Change in volume per atom and distance to the site's neighbours of silicon-doped crystals

Calculated with GFN1-xTB in tblite 0.8.0: change in volume per atom and distance to the site's neighbours for 9 silicon-doped crystals.

```
crystal	crystal structure	defect	change in volume (%)	mean distance to neighbours (Å)
C	R-3m	Si-doped, cell of 64 atoms	4.6	1.80
BP	wurtzite	Si-doped, cell of 36 atoms	0.8	1.98
B6AsP5	Cm	Si-doped, cell of 36 atoms	0.8	1.98
AlGa2In3P6	P3m1	Si-doped, cell of 36 atoms	-0.1	2.30
WS2	P6_3/mmc	Si-doped, cell of 24 atoms	1.3	2.31
Al3Ga5As8	P3m1	Si-doped, cell of 48 atoms	0.5	2.36
GaAl3As4	Cm	Si-doped, cell of 32 atoms	0.2	2.36
Ga6SbAs5	P3m1	Si-doped, cell of 36 atoms	0.1	2.39
InAs	I-4m2	Si-doped, −3% biaxial strain in the (001) plane, cell of 32 atoms	0.0	2.64
```

The largest distance to the site's neighbours belongs to Si-doped InAs (2.64 Å), the smallest distance to the site's neighbours to Si-doped C (1.80 Å). On the whole, distance to the site's neighbours runs against change in volume per atom: the larger the change in volume per atom, the smaller the distance to the site's neighbours, with exceptions. Si-doped Al3Ga5As8 and Si-doped AlGa2In3P6 go against this: Si-doped Al3Ga5As8 has the larger change in volume per atom (0.5 % against -0.1 %) but the larger distance to the site's neighbours (2.36 Å against 2.30 Å).